## Indium-doped crystals: substitution energy and change in volume per atom

For 9 indium-doped crystals we ran PBE calculations in VASP. The table shows the resulting substitution energy and change in volume per atom.

| crystal | crystal structure | defect | substitution energy (eV) | change in volume (%) |
|---|---|---|---|---|
| LiTlPd2 | I4/mmm | In-doped, cell of 32 atoms | -0.823 | -0.49 |
| Si3Ge3N8 | R3 | In-doped, cell of 28 atoms | 2.500 | 3.47 |
| AlNiCuAg | F-43m | In-doped, cell of 32 atoms | 0.874 | 1.75 |
| Si3SnO8 | C2/m | In-doped, cell of 36 atoms | 5.542 | 6.55 |
| Zn2CdS3 | I-4m2 | In-doped, cell of 30 atoms | 1.152 | 1.41 |
| Al4AsP3 | R3m | In-doped, cell of 32 atoms | 0.873 | 1.45 |
| AlAgO2 | R-3m | In-doped, cell of 28 atoms | 4.344 | 4.50 |
| ZnCdO2 | P3m1 | In-doped, cell of 36 atoms | -1.088 | 0.11 |
| GaAl3N4 | Pmc2_1 | In-doped, cell of 32 atoms | 3.578 | 2.77 |

The highest substitution energy in the table belongs to In-doped Si3SnO8 (5.542 eV). The lowest substitution energy belongs to In-doped ZnCdO2 (-1.088 eV). If you compare pairs of crystals, the one with the larger change in volume per atom mostly also has the higher substitution energy. Compare In-doped Si3Ge3N8 with In-doped GaAl3N4: In-doped Si3Ge3N8 has a larger change in volume per atom (3.47 % versus 2.77 %), and still its substitution energy of 2.500 eV is lower than the 3.578 eV of In-doped GaAl3N4. The defect energies are for neutral defects, with atoms exchanged with the pure elements.